**Results for point defects in crystals that contain oxygen: gap between filled and empty levels and maximum atomic spin moment**

In this table you will find 12 point defects in crystals that contain oxygen. I computed their gap between filled and empty levels and maximum atomic spin moment with mBEEF, running VASP. The geometries used here come from an earlier relaxation with HSE06, which is a different method.

| crystal | crystal structure | defect | gap between filled and empty levels (eV) | max. spin moment of an atom (μB) |
|---|---|---|---|---|
| MgO | rock salt | V-doped, cell of 54 atoms | 2.25 | 2.67 |
| BiFeO3 | R3c | P-doped, cell of 40 atoms | 1.70 | 4.00 |
| MgVO3 | Cmcm | S-doped, cell of 40 atoms | 1.25 | 1.16 |
| Al2O3 | R-3c | Ag-doped, cell of 70 atoms | 1.23 | 0.81 |
| LiNbO3 | R3c | La-doped, cell of 40 atoms | 1.08 | 0.55 |
| Na3InP2O8 | C2/m | Sn-doped, cell of 56 atoms | 1.00 | 0.68 |
| Nb2O5 | C2/c | Ge-doped, cell of 28 atoms | 1.00 | 0.71 |
| LuVO4 | I4_1/amd | 4.17% P | 0.80 | 0.36 |
| GeO2 | P3_121 | V-doped, cell of 27 atoms | 0.72 | 0.99 |
| SrLu2O4 | Cmcm | In-doped, cell of 28 atoms | 0.56 | 0.43 |
| Ti4Bi2O11 | C2/m | P-doped, cell of 34 atoms | 0.49 | 0.32 |
| Si2N2O | Cmc2_1 | Cd-doped, cell of 40 atoms | 0.29 | 0.53 |

At one end of the range in maximum atomic spin moment stands P-doped BiFeO3 with 4.00 μB, at the other P-doped Ti4Bi2O11 with 0.32 μB. If I compare two crystals from the table, the one with the larger maximum atomic spin moment more often than not has the larger gap between filled and empty levels. Compare V-doped GeO2 and La-doped LiNbO3. The maximum atomic spin moment is 0.99 μB for V-doped GeO2 and 0.55 μB for La-doped LiNbO3, the gap between filled and empty levels 0.72 eV and 1.08 eV. Here the crystal with the larger maximum atomic spin moment has the smaller gap between filled and empty levels, contrary to the trend.